Computed lattice parameter a and maximum zone-centre phonon frequency without LO shift of crystals of the CdI2 type

Here are 14 crystals of the CdI2 type with their lattice parameter a and maximum zone-centre phonon frequency without LO shift. None of these numbers were measured. They come from PBE calculations run in VASP 6.6.1.

```
crystal,a (Å),"max. phonon at Γ, no LO shift (cm⁻¹)"
LiAg2,2.920,347.7
Ni2Rh,2.609,264.6
Cu2Pt,2.699,235.0
LiCu2,2.592,393.9
Co2Pd,2.629,279.8
V2C,2.890,680.2
NbMo2,4.519,232.0
V2N,2.883,602.6
Al2Tl,3.144,236.4
Nb2N,3.137,523.5
AuPt2,2.828,148.7
Li2F,2.887,514.5
Ta2B,3.175,636.2
Ta2N,3.104,548.9
```

- At the top for lattice parameter a stands NbMo2, with 4.519 Å. At the bottom stands LiCu2, with 2.592 Å.
- The lattice parameter a and the maximum zone-centre phonon frequency without LO shift vary here without a clear connection.
- Al2Tl and Ta2B nearly match in lattice parameter a (3.144 Å and 3.175 Å). Their maximum zone-centre phonon frequency without LO shift values, 236.4 cm⁻¹ and 636.2 cm⁻¹, are far apart.